Density of states near the Fermi level and work function of films with (110) faces

In this section I turn to 14 films with (110) faces. Their density of states near the Fermi level and work function, as listed below, come from calculations with r2SCAN+SOC that I carried out in the unnamed code. The crystal structures used here had previously been relaxed with PBE.

```
crystal           crystal structure                     film  DOS within 0.2 eV of the Fermi level (states/eV per atom)  work function (eV)
Hf2TiCN2(110)                I4/mmm                    8.9 Å                                                       0.22                2.57
HfTiSi2(110)                 Pmc2_1                    9.0 Å                                                       0.68                3.37
HfTi3(110)                   P4/mmm                    6.4 Å                                                       2.07                3.99
NiCuAgSn(110)                     –   9 Å, Sn at the surface                                                       0.44                4.43
Ti3Ni2IrGe6(110)                  –  10 Å, Ir at the surface                                                       0.60                4.58
Al3Ru5Ge2(110)                    –  11 Å, Ge at the surface                                                       0.77                4.67
Mo(110)                         bcc                    6.7 Å                                                       0.91                4.70
HfTiSi2Ge2(110)                F222                    6.5 Å                                                       0.43                4.71
AlRu(110)                         –  11 Å, Al at the surface                                                       0.94                4.77
Al2CuIr(110)                   Cmme                    8.7 Å                                                       0.36                4.78
TiRe2Mo(110)                Heusler                    8.8 Å                                                       0.77                4.80
W(110)                          bcc                   13.5 Å                                                       0.55                4.91
Ag5Se3Br2(110)                    –  10 Å, Br at the surface                                                       0.74                6.04
Ag5Se3S2(110)                     –   10 Å, S at the surface                                                       0.95                6.06
```

For these crystals, density of states near the Fermi level and work function seem to vary independently of one another. Averaged over the 4 crystals that contain hafnium, the work function is 3.66 eV. For the remaining crystals the mean is 4.97 eV. The largest work function in the table belongs to Ag5Se3S2(110) and the smallest to Hf2TiCN2(110).